The table below lists the density of states near the Fermi level and work function of 8 single layers that contain sulfur, all calculated with revPBE in GPAW 26.7.0. The geometries used here come from an earlier relaxation with PBEsol.

```json
[
  {"crystal": "TiVPbS6", "DOS within 0.2 eV of the Fermi level (states/eV per atom)": 0.25, "work function (eV)": 5.87},
  {"crystal": "TiVSnS6", "DOS within 0.2 eV of the Fermi level (states/eV per atom)": 0.46, "work function (eV)": 5.72},
  {"crystal": "HfTiVS6", "DOS within 0.2 eV of the Fermi level (states/eV per atom)": 0.44, "work function (eV)": 5.69},
  {"crystal": "ZrVS4", "DOS within 0.2 eV of the Fermi level (states/eV per atom)": 0.49, "work function (eV)": 5.68},
  {"crystal": "ZrTiVS6", "DOS within 0.2 eV of the Fermi level (states/eV per atom)": 0.46, "work function (eV)": 5.65},
  {"crystal": "WMo3S12", "DOS within 0.2 eV of the Fermi level (states/eV per atom)": 0.35, "work function (eV)": 5.12},
  {"crystal": "PtMoS4", "DOS within 0.2 eV of the Fermi level (states/eV per atom)": 0.73, "work function (eV)": 5.07},
  {"crystal": "ReMoS4", "DOS within 0.2 eV of the Fermi level (states/eV per atom)": 0.50, "work function (eV)": 4.38}
]
```

Among these crystals, PtMoS4 has the highest density of states near the Fermi level, 0.73 states/eV per atom, and TiVPbS6 the lowest density of states near the Fermi level, 0.25 states/eV per atom. In most cases, a higher density of states near the Fermi level goes together with a smaller work function. This does not hold for TiVSnS6 compared with WMo3S12. With a higher density of states near the Fermi level, 0.46 states/eV per atom versus 0.35 states/eV per atom, TiVSnS6 nonetheless has a larger work function, 5.72 eV versus 5.12 eV.